Crystals that contain rhenium: calculated formation energies

The formation energies shown in the table for 10 crystals that contain rhenium are not measured but computed, using PBEsol as implemented in GPAW 26.7.0. The column for mean atomic mass stands apart from the rest, because it is determined by the formula rather than obtained from the calculations.

| crystal | structure | mean atomic mass (u) | formation energy (eV/atom) |
|---|---|---|---|
| ReMoO6 | P42_12 | 47.27 | -1.8253 |
| SrReF6 | R-3m | 48.48 | -2.7250 |
| Re2WO9 | P4/mmm | 58.35 | -1.8723 |
| ReB2 | P6_3/mmc | 69.28 | -0.4621 |
| MnAl2ReGe2 | P-4m2 | 73.40 | -0.1121 |
| Cs2ReCl6 | Fm-3m | 73.86 | -1.4148 |
| Ta2ReMoP4 | P3m1 | 95.99 | -0.7345 |
| ReWTeSe9 | P3m1 | 100.70 | 0.1409 |
| MnReSb8 | P1 | 121.52 | 0.1442 |
| GaPt2Re | Heusler | 161.52 | 0.1774 |

Of all the crystals in the table, GaPt2Re has the highest formation energy, at 0.1774 eV/atom, whereas SrReF6 has the lowest formation energy, at -2.7250 eV/atom. The table suggests that the formation energy follows the mean atomic mass in the same direction, so that a higher mean atomic mass generally goes along with a higher formation energy. Compare Cs2ReCl6 with ReB2: Cs2ReCl6 has the higher mean atomic mass, 73.86 u against 69.28 u, while its formation energy of -1.4148 eV/atom is lower than the -0.4621 eV/atom of ReB2. Although MnAl2ReGe2 and Cs2ReCl6 hardly differ in mean atomic mass (73.40 u and 73.86 u), they are clearly apart in formation energy, the values being -0.1121 eV/atom for MnAl2ReGe2 and -1.4148 eV/atom for Cs2ReCl6.